Calculated distance to the site's neighbours and change in volume per atom of point defects in crystals that contain lead

For each of 19 point defects in crystals that contain lead, distance to the site's neighbours and change in volume per atom are given. These were obtained with PET-OMAD-S, run in UPET 0.3.1.

| crystal | crystal structure | defect | mean distance to neighbours (Å) | change in volume (%) |
|---|---|---|---|---|
| AlPbS2F | P4/mmm | 25% O | 1.78 | −0.047 |
| Rh3Pb2S2 | R-3m | N-doped, cell of 28 atoms | 2.00 | −1.587 |
| PbO2 | rutile | 3.12% C | 2.27 | 1.005 |
| MgPb7S8 | P2/m | 14.3% Ga | 2.61 | −4.993 |
| SiSn2Pb | Pmm2 | 12.5% In | 2.69 | −0.864 |
| SnPbSeS | R3m | 25% Li | 2.82 | −4.265 |
| ZrTi2Pb3O9 | Pm | Tl-doped, cell of 30 atoms | 2.82 | −0.311 |
| Sn4Pb2Se3S3 | Pm | P-doped, cell of 24 atoms | 2.84 | −1.865 |
| Pb4SeS3 | R-3m | 6.25% Au | 2.88 | −1.143 |
| Sn4Pb2Te3Se3 | P2/m | Au-doped, cell of 24 atoms | 2.95 | −2.101 |
| Sn3PbTe4 | Pm-3m | As-doped, cell of 32 atoms | 2.97 | −1.729 |
| PbSe | I4/mmm | 12.5% Au, +1% biaxial strain in the (001) plane | 3.00 | −2.650 |
| Sn3Pb3Te4Se2 | C2/m | 16.7% In | 3.07 | −0.531 |
| Ta3Pb | Pm-3n | 16.7% Nb | 3.09 | 0.076 |
| Pb8Te7Se | C2/m | 12.5% Sb | 3.09 | −1.420 |
| SnPb4Te5 | R-3m | 25% In | 3.10 | −2.823 |
| Zr3Hf2Pb | P-6m2 | 8.33% Ti | 3.14 | −1.030 |
| ZnPb | CsCl type | Mg-doped, cell of 32 atoms | 3.19 | 0.718 |
| SnPbTe2 | Pmma | 12.5% In | 3.20 | −0.724 |

SnPbTe2 with 12.5% In has the largest distance to the site's neighbours in the table, at 3.20 Å. AlPbS2F with 25% O has the smallest, at 1.78 Å. In this table, the distance to the site's neighbours does not follow the change in volume per atom in any clear way. Averaged over the 6 crystals that contain sulfur, the distance to the site's neighbours is 2.49 Å. Over the remaining crystals it is 2.97 Å.